For 12 crystals of space group R3m, the table gives the volume per atom and density of states near the Fermi level that PBEsol calculations in SIESTA yield.

```
crystal     volume per atom (Å³)  DOS within 0.2 eV of the Fermi level (states/eV per atom)
ScNbCo2Sn2                  18.0                                                       1.15
AuSbSe2                     23.0                                                       0.58
NbSiC2                      12.3                                                       0.46
ZrMoSiC                     14.3                                                       0.43
In3Au2Sn                    23.7                                                       0.35
HfTa2WC4                    11.1                                                       0.30
Li4AlAu2Pb                  16.4                                                       0.28
AlAgTeS                     20.5                                                       0.22
B4SbAs5                     16.4                                                       0.11
Si5Ge4C                     19.4                                                       0.09
B4As3N                      11.9                                                       0.03
GaInSb2                     32.1                                                       0.02
```

The data give no clear link between the volume per atom and the density of states near the Fermi level. Of all entries, ScNbCo2Sn2 has the highest density of states near the Fermi level, at 1.15 states/eV per atom, and GaInSb2 the lowest density of states near the Fermi level, at 0.02 states/eV per atom.